The table below lists band gap and mean nearest-neighbour distance for 11 single layers. All values were calculated at the r2SCAN+D4 level with VASP.

```
crystal	band gap (eV)	mean nearest-neighbour distance (Å)
Ag2O	0.00	2.293
C	0.00	1.418
Bi3Se4	0.00	2.898
AlSb	0.00	2.781
Si	0.00	2.237
GaSb	0.00	2.533
GaAs	0.71	2.327
Bi2Te3	1.29	3.098
GaInTe2	1.75	2.685
SiS2	1.79	2.302
GaP	1.98	2.238
```

In these data the mean nearest-neighbour distance is not a useful indicator of the band gap. With almost equal mean nearest-neighbour distances, 2.237 Å for Si and 2.238 Å for GaP, the two crystals differ clearly in band gap, at 0.00 eV and 1.98 eV.